Using SIESTA with AM05, we computed the mean nearest-neighbour distance and formation energy of 13 crystals of space group I4/m. The table gives the values.

| crystal | mean nearest-neighbour distance (Å) | formation energy (eV/atom) |
|---|---|---|
| Sr2HfRuO6 | 2.12 | −2.6947 |
| Sr2TiNbO6 | 2.12 | −3.1640 |
| Sr2HfTaO6 | 2.15 | −3.2211 |
| Sr2ZrNbO6 | 2.15 | −3.2370 |
| Sr2HfSnO6 | 2.17 | −2.8845 |
| Sr2HfPbO6 | 2.18 | −2.5986 |
| Sr2ZrNbS2O4 | 2.29 | −2.5675 |
| Sr2ZrHfS2O4 | 2.33 | −2.8058 |
| Sr2ZrSnS2O4 | 2.33 | −2.2370 |
| Re5As4 | 2.51 | 0.1706 |
| Mo5As4 | 2.52 | −0.2778 |
| Ta5As4 | 2.65 | −0.5284 |
| Nb5As4 | 2.66 | −0.6487 |

On the whole, the mean nearest-neighbour distance tended to be larger where the formation energy was higher. An exception to this was found in Re5As4 compared with Nb5As4: 0.1706 eV/atom against −0.6487 eV/atom for the formation energy, which is higher for Re5As4, but 2.51 Å against 2.66 Å for the mean nearest-neighbour distance, which is smaller for Re5As4. Sr2HfRuO6 and Sr2HfTaO6 also went against the trend: Sr2HfRuO6 had the higher formation energy (−2.6947 eV/atom against −3.2211 eV/atom), yet its mean nearest-neighbour distance was smaller than that of Sr2HfTaO6 (2.12 Å against 2.15 Å).